Minimum direct gaps of crystals that contain tin: calculated values

Below are 14 crystals that contain tin. Their minimum direct gaps were computed at the MS2 level with VASP. All crystal structures had been optimized with PBE before the calculations. Note on the mass column: it comes from the formula alone, not from the calculations.

| crystal | structure | minimum direct gap (eV) | mean atomic mass (u) |
|---|---|---|---|
| TiGe2SnO6 | P4/mmm | 1.90 | 40.78 |
| GeSnO4 | F-43m | 2.14 | 42.56 |
| K2SnCl6 | P4/mnc | 3.22 | 45.51 |
| ZrTiSn2O6 | P4mm | 2.36 | 47.25 |
| SnO2 | P6_222 | 2.18 | 50.24 |
| WSnO5 | Pm | 1.28 | 54.65 |
| Si2Sn | C2/m | 1.00 | 58.29 |
| BaSnO3 | cubic perovskite | 1.32 | 60.81 |
| CdSn3O4 | Cm | 0.88 | 66.57 |
| TiSnPb2O6 | Amm2 | 2.15 | 67.70 |
| Ge2SnSe3 | Cm | 0.20 | 83.48 |
| Sn5Te2SeS2 | I4mm | 0.29 | 99.18 |
| GeSnTeSe | R3m | 0.42 | 99.48 |
| Cs4ZrSnI12 | R-3m | 1.00 | 125.80 |

Of all the crystals, K2SnCl6 has the largest minimum direct gap, with 3.22 eV. At the other end stands Ge2SnSe3, with 0.20 eV. There is a general trend between the mean atomic mass and the minimum direct gap. It is not strict, but a higher mean atomic mass mostly means a smaller minimum direct gap. An example against the trend is TiSnPb2O6 compared with WSnO5. With 67.70 u against 54.65 u, TiSnPb2O6 has the higher mean atomic mass. Its minimum direct gap, however, is larger: 2.15 eV against 1.28 eV. The mean minimum direct gap depends on the group. It is 0.30 eV for the 3 crystals that contain selenium. It is 1.77 eV for those that do not.